For 9 crystals that contain arsenic, the elastic constant C44, mean nearest-neighbour distance and formation energy were calculated with PET-OMat-S, using UPET, and the results are collected in the following table.

| crystal | C44 (GPa) | mean nearest-neighbour distance (Å) | formation energy (eV/atom) |
|---|---|---|---|
| Fe2Cu2AsP (P4mm) | 37.17 | 2.2921 | 0.02 |
| V2Al3As3 (R32) | 50.71 | 2.5731 | -0.04 |
| AlIn2As3 (P-3m1) | 25.64 | 2.7703 | -0.08 |
| CoRhAs (P-62m) | 61.31 | 2.4155 | -0.15 |
| Al5Sb3As2 (R3m) | 28.01 | 2.5769 | -0.25 |
| Ga4SbAsP2 (R3m) | 32.49 | 2.4377 | -0.28 |
| Al6SbAs5 (P3m1) | 33.01 | 2.4952 | -0.40 |
| GaAlAs2 (P-4m2) | 50.45 | 2.4841 | -0.41 |
| BaPd2AsP (P4mm) | 22.94 | 2.6710 | -0.77 |

At the extremes of the table are CoRhAs, whose elastic constant C44 of 61.31 GPa is the highest elastic constant C44 listed, and BaPd2AsP, whose elastic constant C44 of 22.94 GPa is the lowest elastic constant C44. A larger mean nearest-neighbour distance is, for the most part, accompanied by a lower elastic constant C44. One departure concerns V2Al3As3 and Ga4SbAsP2. With a mean nearest-neighbour distance of 2.5731 Å, V2Al3As3 exceeds Ga4SbAsP2 (2.4377 Å), while its elastic constant C44, at 50.71 GPa, is higher than that of Ga4SbAsP2, at 32.49 GPa. With a mean nearest-neighbour distance of 2.4952 Å, Al6SbAs5 closely matches GaAlAs2 (2.4841 Å), but the elastic constant C44 of Al6SbAs5, 33.01 GPa, is clearly distinct from the 50.45 GPa of GaAlAs2.